Listed below are 11 crystals that contain germanium with their density, formation energy and volume per atom, calculated in VASP at the r2SCAN level. The column of mean atomic mass is derived from the formula alone.

```
crystal                density (g/cm³)  formation energy (eV/atom)  mean atomic mass (u)  volume per atom (Å³)
Ge4P7N (R3)                       4.35                      0.1700                  43.4                 16.57
ZnGeAsP (I2_12_12_1)              4.78                     −0.2527                  61.0                 21.17
MgCdGe (half-Heusler)             5.28                     −0.1438                  69.8                 21.96
Ga4GeSb2Te (Cm)                   5.38                     −0.1974                  90.3                 27.89
ZrGe3O8 (Cmmm)                    6.11                     −1.7306                  36.4                  9.91
RuGeO4 (Cmmm)                     6.56                     −1.4279                  39.6                 10.03
Sr2AuPd3Ge4 (C222)                8.05                     −0.6847                  98.2                 20.26
Ni8SiGe3 (P-6m2)                  8.75                     −0.3056                  59.6                 11.31
Y4Pt4GeSn3 (P-43m)                9.16                     −1.1041                 130.4                 23.65
Pd3PtSi3Ge (Cc)                   9.16                     −0.5253                  83.9                 15.21
Pt8Si7Ge (Pm)                    12.43                     −0.6619                 114.4                 15.27
```

Crystals with a larger volume per atom tend to have a higher mean atomic mass. The tendency does not hold for MgCdGe compared with Pt8Si7Ge. Although the volume per atom of MgCdGe is larger, at 21.96 Å³ against 15.27 Å³, its mean atomic mass of 69.8 u is lower than the 114.4 u of Pt8Si7Ge. The volume per atom ranges from 9.91 Å³ for ZrGe3O8 to 27.89 Å³ for Ga4GeSb2Te.